Crystals that contain molybdenum: transverse speed of sound and density of states near the Fermi level

Below are 11 crystals that contain molybdenum. For each one the table gives the transverse speed of sound and density of states near the Fermi level, as calculated with LDA in VASP 6.6.1.

| crystal | transverse speed of sound (km/s) | DOS within 0.2 eV of the Fermi level (states/eV per atom) |
|---|---|---|
| AlRu2Mo (Heusler) | 3.2 | 0.87 |
| TiMoSi2 (Pmmm) | 3.8 | 0.52 |
| Ti2AlMo (Heusler) | 2.8 | 0.72 |
| Al5AgWMo (P4/mmm) | 3.6 | 0.18 |
| AlOs2Mo (Heusler) | 2.9 | 0.59 |
| NaMoSe3 (cubic perovskite) | 2.2 | 0.71 |
| WMoN2 (Pmm2) | 3.7 | 0.50 |
| PtMoSi (half-Heusler) | 0.9 | 1.21 |
| ZrMoSi2 (Pmm2) | 3.2 | 0.46 |
| MnMo (CsCl type) | 2.6 | 1.49 |
| NbCoRuMo (Pmmm) | 2.9 | 1.04 |

Of all entries, TiMoSi2 has the highest transverse speed of sound at 3.8 km/s, and PtMoSi has the lowest transverse speed of sound at 0.9 km/s. On the whole, transverse speed of sound and density of states near the Fermi level pull in opposite directions here: where the transverse speed of sound is higher, the density of states near the Fermi level is usually lower. Counterexample: NbCoRuMo, transverse speed of sound 2.9 km/s, density of states near the Fermi level 1.04 states/eV per atom, against NaMoSe3, transverse speed of sound 2.2 km/s, density of states near the Fermi level 0.71 states/eV per atom. The transverse speed of sound is higher for NbCoRuMo, the density of states near the Fermi level higher.